The table below lists the calculated work function, surface energy and mean nearest-neighbour distance of 16 films that contain silver, obtained with PBE in GPAW 26.7.0.

| crystal | crystal structure | film | work function (eV) | surface energy (J/m²) | mean nearest-neighbour distance (Å) |
|---|---|---|---|---|---|
| Ti3Ag(111) | Cu3Au type | 9.5 Å | 4.184 | 1.66 | 2.829 |
| TiAg(100) | P4/nmm | 10.2 Å | 3.620 | 1.59 | 2.798 |
| NiCu4Ag(010) | Cm | 5.5 Å | 4.613 | 1.41 | 2.537 |
| CoCu2Ag(110) | P4/mmm | 7.6 Å | 4.371 | 1.24 | 2.500 |
| Al2CuAg2(001) | C2/m | 4.6 Å | 4.244 | 1.00 | 2.693 |
| AgAu(110) | P4/mmm | 4.1 Å | 4.835 | 0.89 | 2.885 |
| Li2AgSn(110) | F-43m | 7.0 Å | 3.961 | 0.70 | 2.734 |
| YInAg(110) | I4mm | 12.4 Å | 3.514 | 0.67 | 3.006 |
| CuAg2Sn(010) | P2_1/m | 4.6 Å | 4.351 | 0.66 | 2.750 |
| InAgAu3(11-20) | P3m1 | 4.6 Å | 4.724 | 0.62 | 2.814 |
| AgAs2(001) | Pnnm | 9.1 Å | 4.230 | 0.60 | 2.535 |
| NaYInAg(110) | P4mm | 5.1 Å | 3.114 | 0.55 | 3.027 |
| Li2Ag(11-20) | R3m | 7.4 Å | 2.845 | 0.53 | 2.684 |
| CoAgAs4(010) | P2_1/c | 9.0 Å | 4.574 | 0.50 | 2.351 |
| AgSn2(111) | fluorite | 11.8 Å | 4.100 | 0.41 | 2.902 |
| AgTe2Se(100) | I4/mmm | 8.8 Å | 4.624 | 0.21 | 2.831 |

Within this table, mean nearest-neighbour distance and surface energy show no clear relation. Of all entries, Ti3Ag(111) shows the highest surface energy (1.66 J/m²), while AgTe2Se(100) shows the lowest (0.21 J/m²).